For each of 6 crystals with the half-Heusler structure that contain silicon, we calculated the lattice parameter a, longitudinal speed of sound and Fermi velocity with LDA, using Quantum ESPRESSO 7.5, and the results are collected in the table below.

| crystal | a (Å) | longitudinal speed of sound (km/s) | mean Fermi velocity (×10⁵ m/s) |
|---|---|---|---|
| VRuSi | 5.618 | 6.23 | 2.361 |
| NbRuSi | 5.820 | 6.15 | 3.298 |
| RuMoSi | 5.719 | 6.60 | 3.749 |
| CoPtSi | 5.403 | 5.41 | 6.089 |
| PtRhSi | 5.563 | 5.42 | 9.296 |
| PtIrSi | 5.586 | 5.09 | 10.977 |

A higher longitudinal speed of sound and a lower Fermi velocity tend to go together in these crystals, even if not every crystal fits the pattern. Not every pair follows this pattern. Compare RuMoSi and VRuSi: RuMoSi has the higher longitudinal speed of sound, 6.60 km/s to 6.23 km/s, and still its Fermi velocity, 3.749 ×10⁵ m/s, is higher than the 2.361 ×10⁵ m/s of VRuSi.